### Crystals of space group P-62m that contain boron compared by lattice parameter c and mean nearest-neighbour distance

Each row of the table belongs to one of 7 crystals of space group P-62m that contain boron and shows its lattice parameter c and mean nearest-neighbour distance, as SevenNet 0.13.0 calculates them with SevenNet-0.

```
crystal,c (Å),mean nearest-neighbour distance (Å)
Ni6Si2B,2.845,2.23
Fe6Ge2B,2.914,2.29
HfCoB,3.342,2.33
Ru6Si2B,2.847,2.35
Au6Si2B,2.834,2.50
Ti6Si2B,3.343,2.51
Ag6Si2B,2.865,2.54
```

The smallest lattice parameter c belongs to Au6Si2B (2.834 Å), the largest lattice parameter c to Ti6Si2B (3.343 Å). The data give no clear link between the lattice parameter c and the mean nearest-neighbour distance.